## The band gap and effective hole mass of crystals of four elements

This table brings together 14 crystals of four elements and reports their band gap and effective hole mass, which we compute with TASK in GPAW. A prior relaxation with r2SCAN supplies the crystal structures for these calculations. We derive the mean atomic mass from the formula rather than from the calculations.

```
crystal      structure  band gap (eV)  mean atomic mass (u)  hole mass (mₑ)
NbAlSi2O8        I-4m2          4.050                 25.34            2.05
YNbSi2O8         I-4m2          3.518                 30.50            1.99
GaAgSiSe4          I-4          2.876                 74.51            1.61
SiGeSn2O8         Cmm2          3.165                 38.84            1.44
Sr2SiGeN4          I-4          4.860                 41.50            1.32
Li2Ga2SeS3          C2          4.366                 41.06            0.70
LiGaSeS     I2_12_12_1          4.148                 46.92            0.66
MgAg2SnS4        I-42m          1.668                 60.87            0.64
CaMgSi2P4          I-4          2.187                 30.56            0.57
ZnCd4Se2S3        Imm2          2.179                 76.91            0.47
YSc2InN4          P4mm          1.252                 43.71            0.43
Cd4TeSe2S           Cm          1.758                 95.91            0.36
InCu2BTe4          I-4          1.273                 95.39            0.24
Ga2CdGeAs4       I-42m          0.932                 78.02            0.16
```

Of all entries, Sr2SiGeN4 shows the largest band gap (4.860 eV), while Ga2CdGeAs4 shows the smallest (0.932 eV). A larger band gap usually goes with a larger effective hole mass, although the trend is not strict. One exception involves LiGaSeS and GaAgSiSe4. Although LiGaSeS has the larger band gap, with 4.148 eV against 2.876 eV, its effective hole mass of 0.66 mₑ is smaller than that of GaAgSiSe4, 1.61 mₑ. The 3 crystals that contain cadmium have a mean band gap of 1.623 eV, the others one of 3.033 eV.